Calculations with PBEsol, performed in VASP, provide the distance to the site's neighbours and change in volume per atom of the 7 point defects in crystals that contain tin tabulated below.

| crystal | crystal structure | defect | mean distance to neighbours (Å) | change in volume (%) |
|---|---|---|---|---|
| Si3Sn2 | R3m | 5.56% P | 2.509 | -0.34 |
| Si6Ge5Sn | P3m1 | 5.56% Ga | 2.425 | 0.37 |
| Sn2SbCl | R-3m | Te-doped, cell of 28 atoms | 3.138 | 0.57 |
| SnSe | rock salt | 12.5% Bi | 2.992 | 0.78 |
| Si2Sn | P3m1 | 25% Sb | 2.596 | 0.32 |
| Ag3Sn | Pmmn | 4.17% Zn | 2.939 | -0.11 |
| SnC | P6_3mc | 25% B | 2.253 | 3.19 |

Knowledge of the distance to the site's neighbours of a crystal in this table gives little indication of its change in volume per atom. The largest change in volume per atom in the table belongs to SnC with 25% B (3.19 %), whereas the smallest change in volume per atom is found for Si3Sn2 with 5.56% P (-0.34 %). Separating out the 3 crystals that contain silicon gives a mean change in volume per atom of 0.12 % for this subset and 1.11 % for the others.